### A table of crystals that contain germanium with their elastic constant C12 and Poisson's ratio

The following table gives the calculated elastic constant C12 and Poisson's ratio for each of 9 crystals that contain germanium. All values were obtained with PET-OMAD-S in UPET.

| crystal | structure | C12 (GPa) | Poisson's ratio |
|---|---|---|---|
| Ge4Se3S | P4/mmm | 71 | 0.29 |
| TaWGe2 | R-3m | 132 | 0.41 |
| CsGeCl3 | R3m | 5 | 0.20 |
| GeSnS2 | P4/mmm | 79 | 0.32 |
| SiGe11 | P3m1 | 42 | 0.24 |
| SiGe2Sn | P-4m2 | 30 | 0.29 |
| Ge2SnSe2S | P3m1 | 27 | 0.27 |
| Pt6SiGeSn | P-6 | 229 | 0.44 |
| ZrSiGeC | R3m | 97 | 0.41 |

On the whole, crystals with a higher elastic constant C12 also have a higher Poisson's ratio. Consider, as a counterexample, SiGe11 and SiGe2Sn. The elastic constant C12 is 42 GPa for SiGe11 and 30 GPa for SiGe2Sn, whereas the Poisson's ratio is 0.24 and 0.29, so the Poisson's ratio of SiGe11 is lower despite its higher elastic constant C12. The highest elastic constant C12 in the table belongs to Pt6SiGeSn (229 GPa), the lowest to CsGeCl3 (5 GPa).